Below you'll find phonon-limited resistivity at 300 K and basal-plane Drude plasma energy for 8 crystals of space group R-3m that contain indium. These are calculated values (PBEsol, run in the unnamed code).

| crystal | resistivity from phonons at 300 K (μΩ cm) | basal-plane Drude plasma energy (eV) |
|---|---|---|
| InAg2 | 6 | 8.8 |
| InCuSn | 8 | 7.3 |
| Mg2InN | 29 | 6.0 |
| Li3In2 | 11 | 5.8 |
| Zn2InN | 32 | 5.6 |
| InCd2N | 40 | 5.6 |
| AlInP2 | 47 | 5.1 |
| Hf2InC | 12 | 4.8 |

The phonon-limited resistivity at 300 K ranges from 6 μΩ cm for InAg2 up to 47 μΩ cm for AlInP2. Broadly, the crystals with a higher basal-plane Drude plasma energy are the ones with a lower phonon-limited resistivity at 300 K, though there are exceptions.

InCd2N and Hf2InC go against it. The basal-plane Drude plasma energy of InCd2N is higher than that of Hf2InC (5.6 eV and 4.8 eV), but the phonon-limited resistivity at 300 K of InCd2N is higher: 40 μΩ cm compared with 12 μΩ cm. For the 3 crystals that contain nitrogen, the mean phonon-limited resistivity at 300 K is 34 μΩ cm. For all the others it is 17 μΩ cm.